Below are the mean nearest-neighbour distance and density of 18 crystals that contain zirconium. They were calculated, not measured. The method was MACE-MPA-0, and the program was MACE. Mean atomic masses come from the formulas alone. No calculation was needed for them.

\begin{tabular}{lrrrr}
\hline
crystal & structure & mean nearest-neighbour distance (Å) & mean atomic mass (u) & density (g/cm³) \\
\hline
Zr3VO8 & Pm-3m & 2.18 & 38 & 5.707 \\
BaZrAl2O6 & Imm2 & 2.01 & 38 & 5.546 \\
BaSrZr2O6 & Pmma & 2.23 & 50 & 5.594 \\
BaSrZr2O6 & Cmcm & 2.25 & 50 & 5.601 \\
ZrS2 & Fd-3m & 2.58 & 52 & 3.545 \\
Zr4Ti3TaSi8 & Pm & 2.53 & 57 & 5.818 \\
Ba2ZrSnO6 & Fm-3m & 2.28 & 58 & 6.427 \\
ZrHfSn2O6 & R3m & 2.09 & 60 & 6.594 \\
La2ZrPbO6 & P4/mmm & 2.25 & 67 & 7.096 \\
Zr2Ge2SeO & P4mm & 2.59 & 70 & 6.743 \\
ZrHfNb2Si4 & Pmm2 & 2.63 & 71 & 7.035 \\
Sr2ZrHfP4 & Imma & 2.75 & 71 & 5.135 \\
ZrGa5Co & P4/mmm & 2.56 & 71 & 7.362 \\
ZrAs2 & Pnma & 2.74 & 80 & 6.973 \\
Zr6AlCoSb & P-6 & 2.80 & 84 & 6.753 \\
ZrTa5C6 & C2/m & 2.23 & 89 & 12.926 \\
Zr2AuSe4 & spinel & 2.62 & 99 & 6.480 \\
ZrHfW4 & F-43m & 2.86 & 168 & 14.904 \\
\hline
\end{tabular}

The mean atomic mass and the density tend to rise together. This holds for most, though not necessarily all, entries. Zr2AuSe4 does not fit this pattern when set beside La2ZrPbO6. Its mean atomic mass is higher, 99 u against 67 u. Its density is lower, 6.480 g/cm³ against 7.096 g/cm³.

The volume per atom of Zr2AuSe4 is 25.453 Å³. For La2ZrPbO6 it is 15.732 Å³. This difference outweighs the heavier atoms of Zr2AuSe4. As a result, Zr2AuSe4 is less dense than La2ZrPbO6. ZrHfW4 has the highest density of the table, 14.904 g/cm³. ZrS2 has the lowest, 3.545 g/cm³.